The table below lists the density of states near the Fermi level, distance to the site's neighbours and substitution energy of 10 point defects in crystals that contain silicon, all calculated with PBEsol in VASP.

| crystal | crystal structure | defect | DOS within 0.4 eV of the Fermi level (states/eV per atom) | mean distance to neighbours (Å) | substitution energy (eV) |
|---|---|---|---|---|---|
| Si4GeC3 | P-43m | N-doped, cell of 32 atoms | 0.070 | 1.9776 | −1.29 |
| Si5C | P2/m | As-doped, cell of 24 atoms | 0.103 | 1.9984 | −1.16 |
| ScCo2Si2 | I4/mmm | Pt-doped, cell of 25 atoms | 0.556 | 2.3496 | −0.32 |
| LaCu2Si2 | I4/mmm | As-doped, cell of 25 atoms | 0.242 | 2.5095 | −0.29 |
| BaSrSi4 | P2/m | As-doped, cell of 24 atoms | 0.315 | 2.5069 | −0.01 |
| Ti2WSi6 | C222 | Zr-doped, cell of 36 atoms | 0.299 | 2.7030 | 0.41 |
| CoNiSi4 | R-3m | Ru-doped, cell of 24 atoms | 0.230 | 2.3843 | 0.97 |
| CoIrSi4 | P4/mmm | Cu-doped, cell of 24 atoms | 0.289 | 2.4310 | 1.55 |
| Si2Ge3C | P3m1 | Bi-doped, cell of 24 atoms | 0.186 | 2.6224 | 1.76 |
| NiSi2 | fluorite | Pb-doped, cell of 48 atoms | 0.376 | 2.7017 | 6.16 |

Looking at substitution energy alone, Pb-doped NiSi2 leads with 6.16 eV, and N-doped Si4GeC3 trails with −1.29 eV. As a rule, substitution energy and distance to the site's neighbours rise together in this table. Not every pair fits. With a substitution energy of 0.97 eV, Ru-doped CoNiSi4 is ahead of As-doped LaCu2Si2 at −0.29 eV, but its distance to the site's neighbours of 2.3843 Å is smaller than the 2.5095 Å of As-doped LaCu2Si2. A further case is Cu-doped CoIrSi4 set beside Zr-doped Ti2WSi6. Here the higher substitution energy belongs to Cu-doped CoIrSi4, 1.55 eV against 0.41 eV, yet Cu-doped CoIrSi4 comes out with a distance to the site's neighbours of 2.4310 Å, which is smaller than the 2.7030 Å of Zr-doped Ti2WSi6. All defects here are neutral, and their energies refer to atoms exchanged with the pure elements.